Crystals of space group I4/m: calculated shear modulus, elastic constant C44 and elastic constant C33

This table records the calculated shear modulus, elastic constant C44 and elastic constant C33 for 9 crystals of space group I4/m. All calculations were done with PBEsol in the unnamed code.

| crystal | shear modulus (GPa) | C44 (GPa) | C33 (GPa) |
|---|---|---|---|
| ZrTi4N5 | 180.1 | 152.2 | 602.5 |
| Sc4AlN5 | 161.7 | 176.1 | 408.3 |
| CrNi4 | 118.0 | 171.2 | 346.9 |
| CrPt4 | 115.3 | 145.4 | 358.7 |
| CrPd4 | 63.1 | 88.8 | 230.9 |
| TaAg4 | 40.0 | 56.9 | 183.2 |
| Au4W | 38.6 | 44.5 | 236.3 |
| Ba2AgSbO6 | 38.6 | 21.5 | 120.8 |
| In2Te5 | 15.2 | 12.1 | 53.8 |

Of the crystals in the table, ZrTi4N5 had the highest shear modulus, at 180.1 GPa, and In2Te5 the lowest shear modulus, at 15.2 GPa. On the whole, the shear modulus was higher where the elastic constant C44 was higher, although the tendency was not strict. Sc4AlN5 did not follow this tendency. Its elastic constant C44 was higher than that of ZrTi4N5 (176.1 GPa against 152.2 GPa), yet its shear modulus was lower, at 161.7 GPa against 180.1 GPa. For CrNi4 118.0 GPa, CrPd4 63.1 GPa, CrPt4 115.3 GPa, which differed only in one element taken from further down the same group, the shear modulus did not rise or fall consistently.